For this comparison I took 7 crystals of space group Immm that contain silicon and calculated their density, density of states near the Fermi level and lattice parameter b with LDA, using SIESTA.

| crystal | density (g/cm³) | DOS within 0.2 eV of the Fermi level (states/eV per atom) | b (Å) |
|---|---|---|---|
| NiPd2Si6 | 5.493 | 0.29 | 5.74 |
| NbV3SiC3 | 6.050 | 0.65 | 4.49 |
| NiRu2Si6 | 5.705 | 0.37 | 5.96 |
| Co2PdSi6 | 5.454 | 0.27 | 5.59 |
| Co2IrSi6 | 6.699 | 0.33 | 5.53 |
| Hf2AlSi2 | 9.134 | 0.39 | 5.52 |
| Ta3NbSiC3 | 11.986 | 0.43 | 4.62 |

I see a general tendency for the density of states near the Fermi level to be lower when the lattice parameter b is larger. It is a tendency, not a law. The rule does not hold for NiRu2Si6 compared with Co2PdSi6. Its lattice parameter b is larger (5.96 Å versus 5.59 Å), but its density of states near the Fermi level is higher (0.37 states/eV per atom versus 0.27 states/eV per atom). Of all the crystals in the table, NiRu2Si6 has the largest lattice parameter b, 5.96 Å. The smallest lattice parameter b, 4.49 Å, belongs to NbV3SiC3.

Measured volumes are usually slightly larger than those from LDA, so the densities from LDA are slightly too high.